Calculations with PBEsol in VASP 6.6.1 gave elastic constant C11 and longitudinal speed of sound for 16 crystals of space group R-3m. The table collects the results.

```
crystal     C11 (GPa)  longitudinal speed of sound (km/s)
GaAlN2          544.3                                 9.1
Sc2Al2InN5      434.1                                 8.9
Y2ScInN4        347.5                                 7.2
Ti3Co4Pt        344.6                                 5.7
NiO             324.6                                 6.8
Mg5Zn2O7        322.1                                 8.1
NaTiO2          291.1                                 7.8
Zn3CdO4         254.9                                 5.9
MgZnSe2         124.1                                 4.7
RbLuF4          103.6                                 4.1
Sn2SeS          100.7                                 4.2
Pb5TeSe4         89.8                                 3.3
Cs2Sn2O3         79.9                                 3.1
GaIn3H12         59.0                                 4.5
Cs4HgP2          24.2                                 2.3
RbICl2           19.2                                 2.2
```

The longitudinal speed of sound and the elastic constant C11 tend to rise together in this table. One exception is NaTiO2. Its longitudinal speed of sound of 7.8 km/s exceeds the 5.7 km/s of Ti3Co4Pt. Its elastic constant C11, 291.1 GPa, is nevertheless lower than the 344.6 GPa of Ti3Co4Pt. The tendency also fails for Mg5Zn2O7 and Y2ScInN4. Mg5Zn2O7 has the higher longitudinal speed of sound, with 8.1 km/s compared with 7.2 km/s. Its elastic constant C11 of 322.1 GPa is nonetheless lower than the value of 347.5 GPa for Y2ScInN4. The longitudinal speed of sound ranges from 2.2 km/s for RbICl2 to 9.1 km/s for GaAlN2.